### Change in volume per atom and distance to the site's neighbours for point defects in crystals that contain zinc

The change in volume per atom and distance to the site's neighbours of 11 point defects in crystals that contain zinc in this table come from CHGNet 0.3.0 calculations in the chgnet package.

```
crystal    crystal structure                                                                defect  change in volume (%)  mean distance to neighbours (Å)
MgZnF4                  Cmmm                                            Li-doped, cell of 24 atoms                −0.767                            2.092
ZnAl2O4               spinel                                                                25% Se                 4.840                            2.261
ZnS                 wurtzite                                                              5.56% Sb                 2.257                            2.728
Cu2ZnSnS4              I-42m                                                              12.5% Mn                 1.400                            2.428
Mg5Zn2O7                R-3m                                                              6.67% Li                −0.241                            2.189
ZnIr2Si2               P-3m1                                                                25% Ge                 1.824                            2.515
Mg3ZnO4                 Pmm2  In-doped, +0.75% biaxial strain in the (010) plane, cell of 32 atoms                 0.853                            2.122
MgZn5S6                 P3m1                                             I-doped, cell of 36 atoms                 2.095                            2.802
ZnO              zinc blende                                            Ru-doped, cell of 32 atoms                 0.892                            2.081
ZnN2O6                  Pa-3                                            Ga-doped, cell of 36 atoms                −0.871                            2.008
ZnCO3                   R-3c                                            Sb-doped, cell of 30 atoms                 4.936                            2.346
```

Where the change in volume per atom is larger, the distance to the site's neighbours is usually larger too. An exception: ZnAl2O4 with 25% Se has a larger change in volume per atom than ZnIr2Si2 with 25% Ge (4.840 % against 1.824 %), while its distance to the site's neighbours is smaller (2.261 Å against 2.515 Å). Sb-doped ZnCO3 is also an exception. Its change in volume per atom is larger than that of I-doped MgZn5S6 (4.936 % against 2.095 %), yet its distance to the site's neighbours is smaller (2.346 Å against 2.802 Å). The 3 crystals that contain sulfur have a mean distance to the site's neighbours of 2.653 Å, the others one of 2.202 Å. Of all crystals here, I-doped MgZn5S6 has the largest distance to the site's neighbours and Ga-doped ZnN2O6 the smallest.